## Data brief on crystals that contain aluminium: density and minimum optical phonon frequency

This brief covers 7 crystals that contain aluminium. The density and minimum optical phonon frequency in the table come from my MACE-MPA-0 calculations in MACE 0.3.16.

```
crystal            density (g/cm³)  min. optical phonon at Γ (cm⁻¹)
AlCu (P4/mmm)                5.593                           190.33
YSc2Al2N5 (R-3m)             4.615                            95.96
GaAlP2 (R3m)                 3.161                            93.87
CdAl2O4 (R3m)                4.851                            90.07
Al2GaB3Sb6 (P3m1)            5.171                            32.34
AlGaPbTe4 (I222)             5.850                           −44.23
AlTlH4 (I-4m2)               4.349                          −285.95
```

The minimum optical phonon frequency is highest for AlCu and lowest for AlTlH4, at 190.33 cm⁻¹ and −285.95 cm⁻¹ respectively. Sorting by density does not bring the minimum optical phonon frequency into any recognisable order.

Reading the table: frequencies below zero stand for imaginary modes, and a structure with such a mode is not stable in this form.